# Crystals of space group Pm compared by densities of states near the Fermi level

For 7 crystals of space group Pm we calculated the densities of states near the Fermi level with PBEsol, running Quantum ESPRESSO 7.5, and the results are summarised below. The crystal structures had been relaxed beforehand with PBE. The mean atomic mass is not a calculated result but follows from the formula. Bear in mind that some of these crystals exist only on paper, and calculations of this kind do not tell us which can be made.

```
crystal,DOS within 0.2 eV of the Fermi level (states/eV per atom),mean atomic mass (u)
In4SbAs2N,0.124,93
CoNi3Si2Ge2,0.304,55
Zr2TiPdSi4,0.594,56
Al4SbAs2N,0.115,49
CoPtIr2Si4,0.248,94
PtIr2RuSi4,0.332,99
Ga4SbAs2N,0.105,71
```

In this table there is no clear relation between mean atomic mass and density of states near the Fermi level. The density of states near the Fermi level ranges from 0.105 states/eV per atom for Ga4SbAs2N to 0.594 states/eV per atom for Zr2TiPdSi4. Of the crystals listed, 4 contain silicon. Their mean density of states near the Fermi level is 0.369 states/eV per atom, compared with 0.115 states/eV per atom for the rest.